### Crystals of space group R-3m that contain chlorine and their calculated Poisson's ratio, elastic constant C33 and minimum direct gap

For 6 crystals of space group R-3m that contain chlorine the table gives Poisson's ratio, elastic constant C33 and minimum direct gap. The numbers were calculated with PBEsol, run in SIESTA 5.4.2.

```json
[
  {"crystal": "Cu2BrCl", "Poisson's ratio": 0.4131, "C33 (GPa)": 73, "minimum direct gap (eV)": 0.6},
  {"crystal": "Li4BrCl3", "Poisson's ratio": 0.2066, "C33 (GPa)": 62, "minimum direct gap (eV)": 5.1},
  {"crystal": "Ca2PCl", "Poisson's ratio": 0.2448, "C33 (GPa)": 58, "minimum direct gap (eV)": 1.7},
  {"crystal": "Ag2BrCl", "Poisson's ratio": 0.4262, "C33 (GPa)": 57, "minimum direct gap (eV)": 0.8},
  {"crystal": "RbICl2", "Poisson's ratio": 0.3089, "C33 (GPa)": 19, "minimum direct gap (eV)": 2.1},
  {"crystal": "KICl2", "Poisson's ratio": 0.3276, "C33 (GPa)": 16, "minimum direct gap (eV)": 2.1}
]
```

Poisson's ratio and minimum direct gap roughly move against each other: where the Poisson's ratio is higher, the minimum direct gap is mostly smaller. KICl2 breaks this: its Poisson's ratio is higher than that of Ca2PCl, 0.3276 against 0.2448, yet its minimum direct gap is larger, 2.1 eV against 1.7 eV. Li4BrCl3 has the largest minimum direct gap in the table, 5.1 eV, while Cu2BrCl has the smallest, 0.6 eV.